Formation energy and lattice parameter a, crystals of the CsCl type

Formation energy and lattice parameter a of 15 crystals of the CsCl type, from SevenNet-l3i5 calculations in SevenNet. The mean atomic mass is not calculated but taken from the formula.

\begin{tabular}{lrrr}
\hline
crystal & mean atomic mass (u) & formation energy (eV/atom) & a (Å) \\
\hline
CuIr & 127.88 & 0.29 & 2.9756 \\
NiCu & 61.12 & 0.05 & 2.8071 \\
ReW & 185.03 & 0.04 & 3.1417 \\
FeRh & 79.38 & -0.10 & 3.0180 \\
TiZn & 56.62 & -0.21 & 3.1475 \\
ZnAu & 131.18 & -0.22 & 3.1928 \\
ZnNi & 62.04 & -0.26 & 2.8868 \\
TaRu & 141.01 & -0.31 & 3.1792 \\
LaZn & 102.14 & -0.33 & 3.7602 \\
LiBi & 107.96 & -0.35 & 3.6038 \\
YZn & 77.14 & -0.38 & 3.5833 \\
ScZn & 55.17 & -0.39 & 3.3497 \\
MgRh & 63.61 & -0.48 & 3.1272 \\
MgAu & 110.64 & -0.62 & 3.3083 \\
CsI & 129.91 & -1.63 & 4.6714 \\
\hline
\end{tabular}

The largest lattice parameter a belongs to CsI at 4.6714 Å, the smallest lattice parameter a to NiCu at 2.8071 Å. Mostly, a crystal with a higher formation energy has a smaller lattice parameter a. An exception is ReW: its formation energy is higher than that of ZnNi (0.04 eV/atom against −0.26 eV/atom), yet its lattice parameter a is larger (3.1417 Å against 2.8868 Å).